### Calculated mean nearest-neighbour distance, minimum direct gap and effective electron mass of crystals that contain oxygen

For this exercise we take 14 crystals that contain oxygen and tabulate their mean nearest-neighbour distance, minimum direct gap and effective electron mass, values that were calculated with WC using ABINIT 10.8.3. Only the mean atomic mass does not stem from the calculations, since the formula already determines it.

| crystal | mean atomic mass (u) | mean nearest-neighbour distance (Å) | minimum direct gap (eV) | electron mass (mₑ) |
|---|---|---|---|---|
| SiO2 (Fd-3m) | 20.0 | 1.607 | 5.65 | 0.6 |
| SiO2 (P3_121) | 20.0 | 1.613 | 6.12 | 0.5 |
| TiSiO4 (F-43m) | 23.3 | 1.652 | 4.38 | 3.6 |
| GeO2 (Fd-3m) | 34.9 | 1.720 | 2.83 | 0.3 |
| SnO2 (Fd-3m) | 50.2 | 1.920 | 1.47 | 0.2 |
| CaSiO3 (cubic perovskite) | 23.2 | 1.930 | 5.02 | 0.4 |
| SnO2 (P3_121) | 50.2 | 1.951 | 1.83 | 0.3 |
| PbTiO3 (Amm2) | 60.6 | 1.989 | 2.29 | 0.8 |
| BaTiO3 (R3m) | 46.6 | 2.061 | 2.62 | 1.0 |
| BaTiO3 (Amm2) | 46.6 | 2.072 | 2.45 | 0.7 |
| MgO (rock salt) | 20.2 | 2.110 | 4.61 | 0.3 |
| BaTiO3 (cubic perovskite) | 46.6 | 2.156 | 1.87 | 0.6 |
| KTaO3 (cubic perovskite) | 53.6 | 2.160 | 2.72 | 0.4 |
| Ba2ZrTiO6 (Fm-3m) | 51.0 | 2.171 | 2.33 | 0.6 |

Broadly speaking, the crystals with a larger minimum direct gap are those with a lower mean atomic mass, though the link is a tendency rather than a rule. One exception is KTaO3 compared with BaTiO3 (cubic perovskite). Its minimum direct gap of 2.72 eV exceeds the 1.87 eV of BaTiO3 (cubic perovskite), while its mean atomic mass of 53.6 u is higher than the 46.6 u of BaTiO3 (cubic perovskite). A second exception appears when PbTiO3 is compared with SnO2 (Fd-3m). PbTiO3 has the larger minimum direct gap (2.29 eV against 1.47 eV), yet its mean atomic mass of 60.6 u is higher than the 50.2 u found for SnO2 (Fd-3m). Among the crystals, 4 contain silicon. Their mean minimum direct gap is 5.29 eV, against 2.50 eV for the others.